This memo covers 13 films with (100) faces. Their surface energy and density of states near the Fermi level come from PBE calculations run in GPAW and are given in the table that follows.

\begin{tabular}{lrrrr}
\hline
crystal & crystal structure & film & surface energy (J/m²) & DOS within 0.2 eV of the Fermi level (states/eV per atom) \\
\hline
TiMo(100) & Cmmm & 6.4 Å & 2.500 & 1.527 \\
AuPd(100) & P4/nmm & 7.2 Å & 1.239 & 0.972 \\
FeCoPd(100) & I4mm & 7.2 Å & 1.895 & 0.868 \\
CoSbS(100) & Pmn2\_1 & 7.3 Å & 1.036 & 0.773 \\
NbW3C4(100) & Imm2 & 4.4 Å & 3.414 & 0.770 \\
WMoSi2Ge2(100) & C2/m & 12.1 Å & 1.847 & 0.609 \\
ZnNiSn8(100) & C222 & 12.9 Å & 0.511 & 0.508 \\
ZrTiSi2(100) & Pmn2\_1 & 9.3 Å & 1.820 & 0.505 \\
WMoN2(100) & Pnnm & 7.4 Å & 1.951 & 0.430 \\
PdSn(100) & Pnma & 9.3 Å & 1.113 & 0.422 \\
LaCu2Si2(100) & I4/mmm & 4.2 Å & 1.369 & 0.413 \\
CaZn2Si2(100) & Imm2 & 8.2 Å & 0.830 & 0.360 \\
MnCrB8(100) & C2/m & 8.1 Å & 3.774 & 0.267 \\
\hline
\end{tabular}

The surface energy spans a range from 0.511 J/m² for ZnNiSn8(100) up to 3.774 J/m² for MnCrB8(100). Comparing the density of states near the Fermi level column with the surface energy column, we find no clear pattern between the two. CoSbS(100) and NbW3C4(100) are close in density of states near the Fermi level, at 0.773 states/eV per atom and 0.770 states/eV per atom, while their surface energy differs noticeably: 1.036 J/m² for CoSbS(100), 3.414 J/m² for NbW3C4(100).